## A table of Debye temperature, formation energy, estimated Vickers hardness and minimum optical phonon frequency for crystals of space group P-4m2 that contain nitrogen

We calculated the Debye temperature, formation energy, estimated Vickers hardness and minimum optical phonon frequency of 9 crystals of space group P-4m2 that contain nitrogen with PBEsol, using Quantum ESPRESSO 7.5, and collected the results in the table.

| crystal | elastic Debye temperature (K) | formation energy (eV/atom) | estimated Vickers hardness (GPa) | min. optical phonon at Γ (cm⁻¹) |
|---|---|---|---|---|
| GaAlN2 | 723.09 | -1.038 | 16.8 | 251.6 |
| Ga3BP2N2 | 607.55 | -0.338 | 13.9 | 114.4 |
| GaInN2 | 465.98 | -0.272 | 11.0 | 145.6 |
| Al2PN | 628.63 | -0.755 | 9.1 | 209.9 |
| GaAl3N4 | 805.82 | -1.277 | 17.5 | 182.8 |
| Al3BP2N2 | 793.13 | -0.784 | 14.0 | 156.7 |
| GaBN2 | 933.82 | -0.663 | 26.9 | 336.6 |
| Al2Ga3InN6 | 609.36 | -0.770 | 14.4 | 92.2 |
| In2PN | 305.74 | 0.025 | 5.3 | 84.6 |

In2PN has the highest formation energy, 0.025 eV/atom, and GaAl3N4 the lowest, -1.277 eV/atom. Compare the formation energy and Debye temperature columns: a higher formation energy tends to go with a lower Debye temperature. An exception is GaBN2: its formation energy is higher than that of GaAlN2 (-0.663 eV/atom against -1.038 eV/atom), yet its Debye temperature is higher (933.82 K against 723.09 K). Take the 5 crystals that contain aluminium. Their mean formation energy is -0.925 eV/atom, against -0.312 eV/atom for the others.